# Results for crystals of space group Pm-3m: volume per atom and Debye temperature

The volume per atom and Debye temperature given here for 18 crystals of space group Pm-3m were obtained by calculation, with LDA as the method and Quantum ESPRESSO 7.5 as the code. The mean atomic mass listed here is derived from the formula, not computed by the workflow.

| crystal | mean atomic mass (u) | volume per atom (Å³) | elastic Debye temperature (K) |
|---|---|---|---|
| Pb4SeS3 | 125.5 | 25.56 | 228.69 |
| La4Sb3As | 124.5 | 31.61 | 242.35 |
| La4PTe3 | 121.2 | 30.56 | 238.81 |
| SrSn3Te4 | 119.3 | 31.49 | 210.38 |
| La4SbAs3 | 112.8 | 29.19 | 268.99 |
| SrPb3S4 | 104.7 | 25.07 | 248.88 |
| La4As3P | 101.4 | 27.49 | 295.84 |
| Hf4CN3 | 96.0 | 11.34 | 544.56 |
| Hf4C3N | 95.5 | 11.77 | 572.95 |
| La4AsP3 | 90.4 | 26.62 | 318.09 |
| Sc3GaPb | 82.4 | 24.01 | 300.82 |
| Sr4TeS3 | 71.8 | 28.20 | 299.75 |
| LaSc3As4 | 71.7 | 21.70 | 364.15 |
| Y4AsP3 | 65.4 | 21.88 | 421.41 |
| Sc3PbS4 | 58.8 | 18.76 | 393.48 |
| Li4IBr3 | 49.3 | 20.30 | 269.40 |
| BaMg3O4 | 34.3 | 13.28 | 545.83 |
| Li4H3I | 19.7 | 14.85 | 411.59 |

Of the crystals in the table, Hf4C3N has the highest Debye temperature, at 572.95 K, and SrSn3Te4 the lowest Debye temperature, at 210.38 K. For most pairs of crystals in the table, the one whose Debye temperature is higher has the smaller volume per atom. The tendency does not hold for La4SbAs3 and Pb4SeS3. Here the crystal with the higher Debye temperature is La4SbAs3 (268.99 K against 228.69 K), but the volume per atom of La4SbAs3 (29.19 Å³) is larger than that of Pb4SeS3 (25.56 Å³).